Lattice parameter c, density and mean nearest-neighbour distance of crystals of space group P2 that contain nickel from calculation

The following table gives lattice parameter c, density and mean nearest-neighbour distance for 6 crystals of space group P2 that contain nickel. The values were obtained with PET-OMat-S, as implemented in UPET.

\begin{tabular}{lrrr}
\hline
crystal & c (Å) & density (g/cm³) & mean nearest-neighbour distance (Å) \\
\hline
Ti2Al5Ni & 4.8407 & 3.9 & 2.7105 \\
MnFe3Ni7Pt5 & 5.2524 & 13.0 & 2.5584 \\
Mn2Fe2Ni7Pt5 & 5.2531 & 13.0 & 2.5679 \\
Mn3FeNi7Pt5 & 5.2634 & 12.9 & 2.5656 \\
NiPdTe2Se2 & 6.7190 & 7.3 & 2.5088 \\
NiAuSn6Bi2 & 6.7478 & 8.8 & 2.7873 \\
\hline
\end{tabular}

The density does not follow the lattice parameter c in any clear way here. NiAuSn6Bi2 shows the largest lattice parameter c in the table, 6.7478 Å, while Ti2Al5Ni shows the smallest, 4.8407 Å. Of the crystals in the table, 3 contain platinum. Their mean lattice parameter c is 5.2563 Å, while the others average 6.1025 Å.